On the density and volume per atom of crystals that contain lutetium

The table below lists the density and volume per atom of 8 crystals that contain lutetium, which I calculated with SOGGA in VASP. One column differs from the others: the mean atomic mass is given by the formula, not by the calculations.

```
crystal    structure  mean atomic mass (u)  density (g/cm³)  volume per atom (Å³)
Ba2LuRuO6      Fm-3m                 64.67             7.75                 13.85
LuS        rock salt                103.52             9.26                 18.56
Lu4SeS3        Pm-3m                109.38             9.44                 19.25
LaLuO3         P-6m2                 72.38             6.15                 19.53
Lu2SeS        P4/mmm                115.24             9.60                 19.93
Lu4Se3S        Pm-3m                121.11             9.77                 20.58
Lu2BiN        P4/nmm                143.23            11.32                 21.02
LuSe       rock salt                126.97             9.93                 21.24
```

Broadly, I see volume per atom and mean atomic mass rising and falling together here, in the sense that a larger volume per atom tends to come with a higher mean atomic mass. I would point to LaLuO3 and LuS as a case that goes against this. Although LaLuO3 has the larger volume per atom (19.53 Å³, compared with 18.56 Å³), its mean atomic mass (72.38 u) is lower than that of LuS (103.52 u). Of the crystals in the table, LuSe has the largest volume per atom (21.24 Å³) and Ba2LuRuO6 the smallest (13.85 Å³). Of the crystals in the table, 4 contain selenium. Their mean volume per atom is 20.25 Å³, against 18.24 Å³ for the remaining ones.